Longitudinal speed of sound, transverse speed of sound, bulk modulus and Poisson's ratio across a set of crystals that contain nickel

For 11 crystals that contain nickel I calculated the longitudinal speed of sound, transverse speed of sound, bulk modulus and Poisson's ratio with PET-MAD-S 1.6, using UPET. The results are in the table.

```
crystal	structure	longitudinal speed of sound (km/s)	transverse speed of sound (km/s)	bulk modulus (GPa)	Poisson's ratio
Ni3Sn2Te2	R-3m	3.544	1.769	68.67	0.33
KNaNiF6	F-43m	3.716	1.946	28.51	0.31
NiTe2	Pa-3	3.919	2.067	76.56	0.31
Ni3Sn2P2	R-3m	4.507	2.214	99.86	0.34
NiSi	P2_13	5.385	1.648	163.73	0.45
Ni2SO	P4/mmm	6.124	2.901	166.43	0.36
YNi2Si2	I4/mmm	6.251	3.516	133.27	0.27
NiO	rock salt	6.382	2.619	225.31	0.40
Al2NiRu	Heusler	6.837	3.941	185.33	0.25
NiP2	Pa-3	7.335	4.157	152.47	0.26
NiSi2	fluorite	7.554	4.170	166.93	0.28
```

Crystals with a higher transverse speed of sound mostly had a higher longitudinal speed of sound as well. One exception was KNaNiF6: its transverse speed of sound was higher than that of NiSi (1.946 km/s against 1.648 km/s), yet its longitudinal speed of sound was lower (3.716 km/s against 5.385 km/s). The lowest transverse speed of sound belonged to NiSi (1.648 km/s) and the highest transverse speed of sound to NiSi2 (4.170 km/s).